Below are 12 crystals of space group Pmn2_1. For each one the table gives the formation energy and density, as calculated with PET-MAD-S 1.6 in UPET 0.3.1.

| crystal | formation energy (eV/atom) | density (g/cm³) |
|---|---|---|
| OsAsP | -0.4494 | 10.23 |
| IrTeSe | -0.2917 | 10.05 |
| CdPbS2 | -0.6686 | 6.47 |
| Zr2SiGe | -0.9265 | 6.44 |
| TiAlPdAs | -0.5139 | 6.25 |
| Ga2SbAs | -0.3227 | 5.43 |
| GaBAs2 | -0.1517 | 5.39 |
| ZrTiSi2 | -0.8783 | 4.98 |
| GaAlN2 | -1.1623 | 4.75 |
| Li2AlAgN2 | -0.5245 | 4.64 |
| Cu3AsS4 | -0.3080 | 4.51 |
| SiCN2 | -0.0957 | 3.17 |

Knowing the formation energy of a crystal in this set tells you little about its density.